For 11 crystals that contain tellurium, the Young's modulus, longitudinal speed of sound and formation energy were calculated with SevenNet-l3i5 using SevenNet 0.13.0, and the results are given in the following table. The column of mean atomic mass followed from the formula alone and was not part of the calculated results.

\begin{tabular}{lrrrrr}
\hline
crystal & structure & mean atomic mass (u) & Young's modulus (GPa) & longitudinal speed of sound (km/s) & formation energy (eV/atom) \\
\hline
HfTeO4 & Cmmm & 61.68 & 180 & 5.78 & -2.1291 \\
CrFeTe2 & Pmma & 90.76 & 83 & 3.59 & 0.0224 \\
Zn4TeSe2S & I-42m & 72.39 & 57 & 4.16 & -0.6627 \\
Zn3TeSe2 & Imm2 & 80.28 & 52 & 3.88 & -0.6251 \\
ZnTe & wurtzite & 96.49 & 49 & 3.56 & -0.4761 \\
Zn3HgTe3S & Pmm2 & 101.45 & 47 & 3.44 & -0.4221 \\
MoTeBr & F-43m & 101.15 & 42 & 3.18 & -0.4059 \\
ZnCu2GeTe4 & Ama2 & 96.94 & 38 & 3.32 & -0.1597 \\
AlGa3TeSeS2 & P1 & 63.36 & 32 & 3.38 & -0.5188 \\
Hg5Te4S & R3m & 154.54 & 32 & 2.62 & -0.1435 \\
MnCdTe2 & I-42d & 105.64 & 32 & 3.29 & -0.2934 \\
\hline
\end{tabular}

On the whole, where the longitudinal speed of sound was higher, the Young's modulus was higher too. This tendency did not hold for AlGa3TeSeS2 and MoTeBr. Although AlGa3TeSeS2 had the higher longitudinal speed of sound (3.38 km/s against 3.18 km/s), its Young's modulus of 32 GPa was lower than the 42 GPa of MoTeBr. Of the crystals in the table, HfTeO4 had the highest longitudinal speed of sound, at 5.78 km/s, and Hg5Te4S the lowest, at 2.62 km/s.